**Band gap and transverse speed of sound of crystals that contain arsenic**

This table holds calculated values of the band gap and transverse speed of sound for 10 crystals that contain arsenic. All calculations used PBEsol and were run in VASP. With PBEsol, calculated band gaps usually come out smaller than measured values.

\begin{tabular}{lrrr}
\hline
crystal & structure & band gap (eV) & transverse speed of sound (km/s) \\
\hline
AlIn2SbAs2 & Imm2 & 0.000 & 2.32 \\
LiHgAs & half-Heusler & 0.000 & 1.83 \\
Al4Sb3As & I-42m & 0.982 & 2.74 \\
Ba2Mg4BiAs3 & Cm & 0.641 & 2.54 \\
B4AsN3 & P-43m & 0.406 & 7.39 \\
Mg6Sb3As & R-3m & 0.158 & 2.60 \\
Mg3AsP & P-3m1 & 1.007 & 3.06 \\
CaPd2As2 & I4/mmm & 0.000 & 2.06 \\
Al3As2P & P3m1 & 1.258 & 3.55 \\
NbRuAs & half-Heusler & 0.276 & 2.87 \\
\hline
\end{tabular}

In most cases, the crystal with the larger band gap also has the higher transverse speed of sound. An example that does not fit is Al4Sb3As, whose band gap (0.982 eV) is larger than that of B4AsN3 (0.406 eV), although its transverse speed of sound (2.74 km/s) is lower than that of B4AsN3 (7.39 km/s).